Point defects in crystals that contain zinc: distance to the site's neighbours and change in volume per atom

I ran PET-OMat-S calculations in UPET for 10 point defects in crystals that contain zinc, and the table gives the resulting distance to the site's neighbours and change in volume per atom.

| crystal | crystal structure | defect | mean distance to neighbours (Å) | change in volume (%) |
|---|---|---|---|---|
| Mg2Zn3S5 | R3m | 6.67% Br | 2.7516 | 2.4 |
| Zn5SeS4 | I-4 | Al-doped, cell of 30 atoms | 2.3034 | -0.1 |
| ZnO | wurtzite | Mn-doped, cell of 36 atoms | 2.0741 | 0.7 |
| Zn3CdO4 | P3m1 | Cu-doped, cell of 32 atoms | 2.0287 | -0.2 |
| Mg2ZnAg | Heusler | Cd-doped, cell of 32 atoms | 2.9358 | 1.1 |
| Mg3Zn2O5 | C2/m | Au-doped, cell of 30 atoms | 2.3149 | 2.9 |
| Cu2ZnSnS4 | I-4 | C-doped, cell of 32 atoms | 2.0004 | -2.6 |
| MgZnO2 | R3m | Li-doped, cell of 32 atoms | 2.0066 | -0.8 |
| Zn3Cd2Te2S3 | R3m | Cl-doped, cell of 40 atoms | 2.8309 | -0.1 |
| Zn4TeSe3 | P3m1 | 8.33% Cl | 2.7216 | 1.1 |

C-doped Cu2ZnSnS4 shows the smallest distance to the site's neighbours (2.0004 Å), and Cd-doped Mg2ZnAg the largest (2.9358 Å). Crystals with a larger change in volume per atom tend to have a larger distance to the site's neighbours as well, although the trend is not strict. An exception is Au-doped Mg3Zn2O5: its change in volume per atom (2.9 %) is larger than that of Cl-doped Zn3Cd2Te2S3 (-0.1 %), yet its distance to the site's neighbours (2.3149 Å) is smaller than that of Cl-doped Zn3Cd2Te2S3 (2.8309 Å).